**Project table of crystals that contain gallium with effective electron mass, volume per atom and density**

Below are calculated effective electron mass, volume per atom and density for 8 crystals that contain gallium. The method throughout is PBE, and the code is Quantum ESPRESSO. No calculation is needed for the mean atomic mass: it follows from the chemical formula.

```json
[
  {"crystal": "AlGaIn2As2P2", "structure": "Pm", "electron mass (mₑ)": 0.042, "volume per atom (Å³)": 24.872, "mean atomic mass (u)": 67.27, "density (g/cm³)": 4.491},
  {"crystal": "Ga2InAsP2", "structure": "P3m1", "electron mass (mₑ)": 0.040, "volume per atom (Å³)": 23.672, "mean atomic mass (u)": 65.19, "density (g/cm³)": 4.573},
  {"crystal": "Ga5As2P3", "structure": "R3m", "electron mass (mₑ)": 0.063, "volume per atom (Å³)": 21.971, "mean atomic mass (u)": 59.14, "density (g/cm³)": 4.470},
  {"crystal": "GaIn3O6", "structure": "R3", "electron mass (mₑ)": 0.152, "volume per atom (Å³)": 12.313, "mean atomic mass (u)": 51.02, "density (g/cm³)": 6.880},
  {"crystal": "Al2Ga3InP6", "structure": "Cm", "electron mass (mₑ)": 0.125, "volume per atom (Å³)": 21.701, "mean atomic mass (u)": 46.98, "density (g/cm³)": 3.595},
  {"crystal": "GaN", "structure": "wurtzite", "electron mass (mₑ)": 0.158, "volume per atom (Å³)": 11.750, "mean atomic mass (u)": 41.87, "density (g/cm³)": 5.916},
  {"crystal": "GaAlP2", "structure": "P3m1", "electron mass (mₑ)": 0.356, "volume per atom (Å³)": 20.830, "mean atomic mass (u)": 39.66, "density (g/cm³)": 3.162},
  {"crystal": "Sc3Al3Ga2N8", "structure": "P3m1", "electron mass (mₑ)": 0.297, "volume per atom (Å³)": 12.379, "mean atomic mass (u)": 29.21, "density (g/cm³)": 3.918}
]
```

No crystal in the table has an effective electron mass above that of GaAlP2 (0.356 mₑ) or below that of Ga2InAsP2 (0.040 mₑ). If you sort by mean atomic mass, you will see the effective electron mass fall as the mean atomic mass rises for most of the crystals, though not for every one. An exception to watch for is AlGaIn2As2P2. Its mean atomic mass of 67.27 u is above the 65.19 u of Ga2InAsP2, and still its effective electron mass (0.042 mₑ) is larger than that of Ga2InAsP2 (0.040 mₑ).